This table covers 10 films with (10-10) faces. It shows mean nearest-neighbour distance and work function. Each value is a PBEsol result from Quantum ESPRESSO.

```
crystal         crystal structure                   film  mean nearest-neighbour distance (Å)  work function (eV)
Hf2S(10-10)              P6_3/mmc                 11.6 Å                               2.5566                 4.0
TiTa2C3(10-10)              P-3m1                  5.4 Å                               2.0127                 4.5
LiCd(10-10)                  R-3m                  4.3 Å                               2.8618                 3.6
Pb(10-10)                     hcp                 12.0 Å                               3.3467                 3.8
CuRhO2(10-10)                R-3m                  4.4 Å                               1.8387                 5.6
HfWN2(10-10)                P-3m1                  5.0 Å                               2.0865                 3.8
NiRu(10-10)                  R-3m                  3.7 Å                               2.4417                 4.8
Na2Pt(10-10)             P6_3/mmc                 16.9 Å                               2.7739                 2.3
ZrN(10-10)                      –  8 Å, N at the surface                               2.2280                 4.0
TaN(10-10)                  P-62m                  7.5 Å                               2.0739                 4.4
```

Work function spans from 2.3 eV for Na2Pt(10-10) to 5.6 eV for CuRhO2(10-10). So CuRhO2(10-10) has the largest work function and Na2Pt(10-10) the smallest work function. In most cases, the mean nearest-neighbour distance is smaller when the work function is larger. This is a tendency, not a law. Not every crystal fits. Hf2S(10-10) has a larger work function than HfWN2(10-10) (4.0 eV against 3.8 eV), but a larger mean nearest-neighbour distance (2.5566 Å against 2.0865 Å).